The lattice parameter a, density of states near the Fermi level and Fermi velocity of some crystals of the CsCl type

The table lists the lattice parameter a, density of states near the Fermi level and Fermi velocity of 11 crystals of the CsCl type. All values were calculated with LDA in GPAW.

<table>
<tr><th>crystal</th><th>a (Å)</th><th>DOS within 0.2 eV of the Fermi level (states/eV per atom)</th><th>mean Fermi velocity (×10⁵ m/s)</th></tr>
<tr><td>HfW</td><td>3.2675</td><td>1.49</td><td>5.264</td></tr>
<tr><td>AgRu</td><td>3.0753</td><td>1.36</td><td>3.931</td></tr>
<tr><td>RhPb</td><td>3.2963</td><td>1.14</td><td>3.627</td></tr>
<tr><td>NiRu</td><td>2.8540</td><td>1.10</td><td>4.353</td></tr>
<tr><td>WSi</td><td>3.0140</td><td>1.06</td><td>4.703</td></tr>
<tr><td>MnNi</td><td>2.8280</td><td>1.06</td><td>3.005</td></tr>
<tr><td>LuRu</td><td>3.2517</td><td>1.03</td><td>4.925</td></tr>
<tr><td>ZnIr</td><td>2.9631</td><td>0.88</td><td>4.743</td></tr>
<tr><td>YAg</td><td>3.5391</td><td>0.66</td><td>5.415</td></tr>
<tr><td>PtSn</td><td>3.2963</td><td>0.49</td><td>7.546</td></tr>
<tr><td>LiBi</td><td>3.5305</td><td>0.34</td><td>14.397</td></tr>
</table>

Crystals with a higher Fermi velocity mostly have a larger lattice parameter a as well. This is a trend, not a strict rule. ZnIr and RhPb go against this trend. The Fermi velocity of ZnIr is higher (4.743 ×10⁵ m/s against 3.627 ×10⁵ m/s). But its lattice parameter a is smaller (2.9631 Å against 3.2963 Å). YAg has the largest lattice parameter a in the table, at 3.5391 Å. MnNi has the smallest lattice parameter a, at 2.8280 Å.